# Table of outward shift of the neighbours, defect formation energy and maximum shift of a host atom: point defects in crystals that contain scandium

This page collects calculated values of outward shift of the neighbours, defect formation energy and maximum shift of a host atom for 6 point defects in crystals that contain scandium. All calculations were carried out in SevenNet with SevenNet-0.

| crystal | crystal structure | defect | mean outward shift of neighbours (Å) | defect formation energy (eV) | max. shift of a host atom (Å) |
|---|---|---|---|---|---|
| Y2ScAlN4 | P2/m | Al-on-Y antisite (site 1 of 2), cell of 32 atoms | -0.1 | 1.6 | 0.16 |
| ScIn3O6 | R3 | In vacancy (site 3 of 3), cell of 29 atoms | 0.2 | 7.8 | 0.27 |
| ScIn3N4 | P4/mmm | In-on-Sc antisite, −3% biaxial strain in the (001) plane, cell of 32 atoms | 0.0 | 4.6 | 0.07 |
| YScInN3 | Imm2 | Sc vacancy, cell of 29 atoms | 0.2 | 6.2 | 0.28 |
| ScGa3O6 | P-3m1 | O vacancy (next to 4 Ga), cell of 29 atoms | 0.0 | 4.7 | 0.66 |
| ScNb2InO8 | P2 | O vacancy (next to 1 In, 1 Nb and 1 Sc), cell of 23 atoms | -0.1 | 4.9 | 0.93 |

In general, the outward shift of the neighbours rises with the defect formation energy, though not in every case. The trend does not hold for the O vacancy in ScNb2InO8 and the In-on-Sc antisite in ScIn3N4. Although the defect formation energy of the O vacancy in ScNb2InO8 is higher (4.9 eV compared with 4.6 eV), its outward shift of the neighbours of -0.1 Å is smaller than the 0.0 Å of the In-on-Sc antisite in ScIn3N4. Of all entries, the In vacancy in ScIn3O6 shows the highest defect formation energy (7.8 eV). At the other end stands the Al-on-Y antisite in Y2ScAlN4, with 1.6 eV.